**Computed surface energy, work function and density of states near the Fermi level for a set of films that contain tantalum**

The table below lists the surface energy, work function and density of states near the Fermi level of 15 films that contain tantalum. All values were calculated with PBE using CP2K 2026.2.

```
crystal        crystal structure    film  surface energy (J/m²)  work function (eV)  DOS within 0.2 eV of the Fermi level (states/eV per atom)
TaWO4(010)                  Cmmm   3.6 Å                    1.3                5.16                                                       0.46
Ta3Nb(010)                  Cmmm   7.1 Å                    2.3                4.91                                                       1.36
TaIrSi(010)                 Pnma   5.7 Å                    2.9                4.85                                                       0.66
Ta3B4(010)                  Immm   4.9 Å                    3.8                4.66                                                       0.69
Ta4C5(001)                  I4/m   8.8 Å                    1.5                4.63                                                       0.41
Ta2AlCu(110)                Pmmm   7.0 Å                    2.1                4.62                                                       0.94
Ta2NbCN2(010)               Amm2   9.2 Å                    3.2                4.61                                                       0.48
TaN(11-20)               WC type  13.3 Å                    3.2                4.49                                                       0.38
TaWN2(010)                Pmc2_1  17.5 Å                    2.5                4.43                                                       0.41
TaSiC2(11-20)               P3m1   6.4 Å                    1.9                4.14                                                       0.28
HfTaSi(110)                 Fmmm   8.9 Å                    2.4                3.94                                                       0.76
Ti2TaC3(010)                Immm   4.4 Å                    1.9                3.71                                                       0.39
TiTaC2(110)               P4/mmm   4.4 Å                    1.8                3.48                                                       0.36
ZrTaCN(11-20)                R3m   8.0 Å                    2.9                3.42                                                       0.38
Ta2NbC3(010)                Immm   4.5 Å                    1.7                3.32                                                       0.36
```

There is a tendency in the table for the density of states near the Fermi level to be higher where the work function is larger. We should not read too much into this tendency. For Ta4C5(001) the work function is 4.63 eV and for HfTaSi(110) it is 3.94 eV, so Ta4C5(001) has the larger work function. Its density of states near the Fermi level, however, is lower, at 0.41 states/eV per atom against 0.76 states/eV per atom. A further exception is TaWO4(010) compared with Ta2AlCu(110): its work function is larger (5.16 eV against 4.62 eV), yet its density of states near the Fermi level is lower (0.46 states/eV per atom against 0.94 states/eV per atom). Of all the crystals listed, Ta3Nb(010) has the highest density of states near the Fermi level, at 1.36 states/eV per atom. The lowest density of states near the Fermi level belongs to TaSiC2(11-20), at 0.28 states/eV per atom.